This table contains calculated values of mean nearest-neighbour distance, formation energy and density for 14 crystals of space group I4/mmm. The calculations used PBE and were carried out in CP2K. Mean atomic masses are obtained from the formulas, not from the calculations.

```
crystal,mean nearest-neighbour distance (Å),mean atomic mass (u),formation energy (eV/atom),density (g/cm³)
NaAgSe,2.6356,70,-0.560,3.5
SrLi2Ga2,2.7454,48,-0.299,3.5
RbAgSe,2.8147,91,-0.672,3.5
Al5In2,2.9095,52,0.125,4.4
Al3Sb2P,2.6067,59,-0.019,4.5
YSc2N3,2.2294,37,-1.868,4.8
CaPd2Si2,2.5938,62,-0.759,5.8
Zr2GeO6,2.1780,39,-2.473,6.0
CrReW2O12,1.8521,50,-1.842,6.2
Zr2Pb3Se7,2.7540,113,-0.705,6.4
YRu2Si2,2.5410,69,-0.878,6.9
LaRu2Si2,2.5751,79,-0.831,7.3
Bi2TeO2,2.6023,116,-0.846,9.0
Hg5Te4S,2.9060,155,-0.006,9.1
```

The largest mean nearest-neighbour distance in the table belongs to Al5In2 (2.9095 Å), the smallest to CrReW2O12 (1.8521 Å). In general, where the formation energy is higher, the mean nearest-neighbour distance is larger too. Compare Al3Sb2P (formation energy −0.019 eV/atom, mean nearest-neighbour distance 2.6067 Å) with RbAgSe (formation energy −0.672 eV/atom, mean nearest-neighbour distance 2.8147 Å). Here the crystal with the higher formation energy has the smaller mean nearest-neighbour distance. The comparison of NaAgSe with Zr2Pb3Se7 gives a further deviation. Although the formation energy of NaAgSe is higher (−0.560 eV/atom against −0.705 eV/atom), the mean nearest-neighbour distance of NaAgSe is smaller (2.6356 Å against 2.7540 Å). Calculated densities with PBE are usually slightly too low, because the volumes are slightly larger than measured.